### Calculated band gap and mean nearest-neighbour distance across crystals of space group Pm that contain nitrogen

Here are 9 crystals of space group Pm that contain nitrogen with their band gap and mean nearest-neighbour distance. None of these numbers were measured. They come from PBE calculations run in VASP.

| crystal | band gap (eV) | mean nearest-neighbour distance (Å) |
|---|---|---|
| AlIn7N8 | 0.00 | 2.11 |
| Ta3Nb3C5N | 0.00 | 2.14 |
| Ta3Nb3C4N2 | 0.00 | 2.12 |
| AlIn2AsN4 | 0.29 | 1.96 |
| HfSn2N4 | 0.64 | 2.06 |
| Ta3B3N8 | 0.87 | 1.70 |
| Si2GeSn2CN8 | 1.05 | 1.72 |
| Ga2InBN4 | 1.22 | 1.80 |
| Zr3HfSi2N8 | 1.85 | 1.90 |

Crystals with a larger band gap mostly have a smaller mean nearest-neighbour distance. The rule is not strict, though. Not every crystal fits. Zr3HfSi2N8 has a larger band gap than Ta3B3N8, 1.85 eV against 0.87 eV. Yet its mean nearest-neighbour distance is larger, 1.90 Å against 1.70 Å. 3 crystals in the table contain tantalum. Their mean band gap is 0.29 eV. For the rest, it is 0.84 eV.